Calculations with RPBE in GPAW 26.7.0 supplied the volumes per atom shown below for 12 crystals of two elements. Unlike the other columns, the mean atomic mass comes from the formula rather than from the calculations.

```
crystal             mean atomic mass (u)  volume per atom (Å³)
InPd (rock salt)                     111                  21.4
GaSb (zinc blende)                    96                  31.0
AlAs (zinc blende)                    51                  24.1
TiO2 (P4_2/mnm)                       27                  10.9
TiSi2 (Fddd)                          35                  14.5
Cu2O (Pn-3m)                          48                  14.0
ScF3 (ReO3 type)                      25                  17.1
NaCl (CsCl type)                      29                  23.1
WC (WC type)                          98                  10.7
MoP (WC type)                         63                  14.8
AlRu (CsCl type)                      64                  13.8
SnS (Cmmm)                            75                  24.8
```

Across the table, the mean atomic mass does not follow the volume per atom in any evident way. The volume per atom ranges from 10.7 Å³ for WC to 31.0 Å³ for GaSb.